Below are 11 crystals that contain gold. Their minimum optical phonon frequency, maximum zone-centre phonon frequency without LO shift, density and mean nearest-neighbour distance were calculated using PBEsol as implemented in VASP 6.6.1.

| crystal | min. optical phonon at Γ (cm⁻¹) | max. phonon at Γ, no LO shift (cm⁻¹) | density (g/cm³) | mean nearest-neighbour distance (Å) |
|---|---|---|---|---|
| Au2MoO4 (spinel) | -224.2 | 793.1 | 9.14 | 1.981 |
| TlAuO (Cmme) | -45.8 | 613.0 | 10.40 | 2.162 |
| CuAuTe (Cmcm) | 33.1 | 254.2 | 9.90 | 2.563 |
| MgAuAs (P6_3mc) | 47.2 | 216.7 | 8.56 | 2.687 |
| Mg2AuAs (Heusler) | 47.4 | 225.6 | 7.28 | 2.875 |
| AuPdSiSb (P3m1) | 52.5 | 211.2 | 9.83 | 2.612 |
| InAu2Sb (P-6m2) | 56.9 | 163.1 | 11.71 | 2.801 |
| Cu2Au (CdI2 type) | 74.2 | 236.3 | 13.18 | 2.550 |
| ZnAu (NiAs type) | 82.3 | 186.6 | 12.05 | 2.642 |
| AuPd (R-3m) | 85.1 | 199.6 | 16.02 | 2.807 |
| CaAuBi (half-Heusler) | 92.7 | 178.5 | 9.22 | 2.966 |

Of these crystals, CaAuBi has the highest minimum optical phonon frequency, at 92.7 cm⁻¹, whilst Au2MoO4 has the lowest minimum optical phonon frequency, at -224.2 cm⁻¹. Crystals with a higher minimum optical phonon frequency tend to have a lower maximum zone-centre phonon frequency without LO shift. The tendency does not hold for AuPd against InAu2Sb: the minimum optical phonon frequency is higher for AuPd (85.1 cm⁻¹ against 56.9 cm⁻¹), whereas its maximum zone-centre phonon frequency without LO shift is higher (199.6 cm⁻¹ against 163.1 cm⁻¹). In the table of phonon frequencies, a negative value stands for an imaginary frequency, which means the structure is not stable in this form.